### Formation energy, degree of spin polarisation near the Fermi level and net spin moment per atom of crystals of space group P4mm that contain tin

Listed here are 7 crystals of space group P4mm that contain tin with their formation energy, degree of spin polarisation near the Fermi level and net spin moment per atom. The values come from calculations with PBEsol, run in VASP 6.6.1.

| crystal | formation energy (eV/atom) | degree of spin polarisation (%) | net moment per atom (μB) |
|---|---|---|---|
| Mn3Ni3Sn2 | -0.04 | 8.51 | 1.07 |
| Co3Ag3Sn2 | 0.11 | 63.18 | 0.46 |
| Mn3Ir3Sn2 | 0.03 | 10.38 | 1.05 |
| Mn3Cu3Sn2 | 0.10 | 18.20 | 0.97 |
| Mn3Rh3Sn2 | -0.09 | 1.78 | 1.10 |
| Mn3GaCo3Sn | 0.02 | 9.64 | 1.32 |
| Mn3Co3Sn2 | 0.10 | 29.81 | 1.35 |

- In most cases, a crystal whose degree of spin polarisation near the Fermi level is higher also has a higher formation energy.
- The 3 crystals that contain cobalt have a mean formation energy of 0.08 eV/atom. The others average 0.00 eV/atom.
- No uniform direction appears in the formation energy down the group: Mn3Co3Sn2 0.10 eV/atom, Mn3Rh3Sn2 -0.09 eV/atom, Mn3Ir3Sn2 0.03 eV/atom.
- Between Mn3Rh3Sn2, at -0.09 eV/atom, and Co3Ag3Sn2, at 0.11 eV/atom, lie all other formation energies of the table.